## Table of maximum zone-centre phonon frequency without LO shift and band gap: crystals of two elements

The table below lists the maximum zone-centre phonon frequency without LO shift and band gap of 7 crystals of two elements, all calculated with PBEsol+SOC in VASP.

| crystal | max. phonon at Γ, no LO shift (cm⁻¹) | band gap (eV) |
|---|---|---|
| SiC (P-6m2) | 887.78 | 0.37 |
| SiGe (P-6m2) | 461.89 | 0.19 |
| Mg2C (antifluorite) | 406.08 | 0.68 |
| Cu2C (antifluorite) | 357.38 | 0.00 |
| VMo (CsCl type) | 300.10 | 0.00 |
| Ca2C (antifluorite) | 258.41 | 0.15 |
| Sn2C (antifluorite) | 122.71 | 0.00 |

The maximum zone-centre phonon frequency without LO shift spans from 122.71 cm⁻¹ for Sn2C up to 887.78 cm⁻¹ for SiC. As a rule of thumb for this set, the higher the maximum zone-centre phonon frequency without LO shift, the larger the band gap, with some exceptions. One exception is Cu2C. Its maximum zone-centre phonon frequency without LO shift is higher than that of Ca2C (357.38 cm⁻¹ against 258.41 cm⁻¹), yet its band gap is smaller (0.00 eV against 0.15 eV).